Band gap and formation energy for a set of crystals that contain strontium

In this example we computed the band gap and formation energy of 14 crystals that contain strontium. Every calculation used vdW-DF-C09 and was run in SIESTA 5.4.2.

| crystal | structure | band gap (eV) | formation energy (eV/atom) |
|---|---|---|---|
| SrHfPt2 | Amm2 | 0.000 | -0.7439 |
| Sr2PtS2O2 | Imm2 | 0.000 | -1.7021 |
| SrIrO3 | cubic perovskite | 0.000 | -1.9028 |
| SrCoO3 | cubic perovskite | 0.000 | -2.1717 |
| SrSnO3 | cubic perovskite | 0.758 | -2.3929 |
| Ba2SrSn3O9 | Cmmm | 0.389 | -2.4260 |
| SrTiSnPbO6 | P4/mmm | 1.809 | -2.5286 |
| Sr2SO | P4/mmm | 2.087 | -2.5839 |
| Sr3VO4 | Pm-3m | 1.047 | -2.5982 |
| SrHfO2 | R3m | 0.449 | -2.6711 |
| Sr2HfPbO6 | P4/mmm | 0.512 | -2.8182 |
| Sr2TiSnO6 | Fm-3m | 3.098 | -2.9813 |
| Sr2HfTiO6 | Fm-3m | 2.506 | -3.6093 |
| SrHfO3 | P4/mbm | 3.619 | -3.8002 |

The band gap and the formation energy tended to move in opposite directions. Crystals whose band gap was larger mostly had a formation energy that was lower. Not all crystals followed this. Compared with SrHfO2, SrTiSnPbO6 had a larger band gap, 1.809 eV against 0.449 eV, and still a higher formation energy, -2.5286 eV/atom against -2.6711 eV/atom.

The highest formation energy in the table belonged to SrHfPt2, with -0.7439 eV/atom, and the lowest to SrHfO3, with -3.8002 eV/atom. The 3 crystals that contain titanium had a mean formation energy of -3.0397 eV/atom. For the other crystals the mean was -2.3465 eV/atom.